Calculated reflectance at 589 nm and static permittivity for crystals that contain silicon

This table reports calculated reflectance at 589 nm and static permittivity for 12 crystals that contain silicon. The calculations used PBEsol in VASP.

<table>
<tr><th>crystal</th><th>structure</th><th>reflectance at 589 nm (%)</th><th>static relative permittivity</th></tr>
<tr><td>SiSn6O8</td><td>F-43m</td><td>23</td><td>14.1</td></tr>
<tr><td>SiC</td><td>P3m1</td><td>23</td><td>10.5</td></tr>
<tr><td>SiC</td><td>zinc blende</td><td>23</td><td>10.4</td></tr>
<tr><td>SiPb6O8</td><td>F-43m</td><td>20</td><td>11.7</td></tr>
<tr><td>ZnSiN2</td><td>Pna2_1</td><td>16</td><td>9.6</td></tr>
<tr><td>SrSiO3</td><td>cubic perovskite</td><td>12</td><td>19.2</td></tr>
<tr><td>Zn2SiO4</td><td>I-42d</td><td>10</td><td>9.4</td></tr>
<tr><td>MgSiO3</td><td>Cmcm</td><td>9</td><td>13.9</td></tr>
<tr><td>MgSiO3</td><td>R-3</td><td>8</td><td>9.4</td></tr>
<tr><td>SiC2N4</td><td>Pn-3m</td><td>8</td><td>4.6</td></tr>
<tr><td>SiGeO4</td><td>I-4</td><td>6</td><td>4.5</td></tr>
<tr><td>SiO2</td><td>P3_221</td><td>5</td><td>4.6</td></tr>
</table>

SiSn6O8 (14.1) and MgSiO3 (Cmcm) (13.9) are nearly matched in static permittivity. Their reflectance at 589 nm, by contrast, is 23 % and 9 %, respectively. The data show a tendency for the reflectance at 589 nm to be higher in crystals whose static permittivity is higher. Comparing SrSiO3 with SiC (P3m1) gives a counterexample. The static permittivity of SrSiO3 (19.2) exceeds that of SiC (P3m1) (10.5), while the reflectance at 589 nm of SrSiO3 (12 %) is lower than that of SiC (P3m1) (23 %).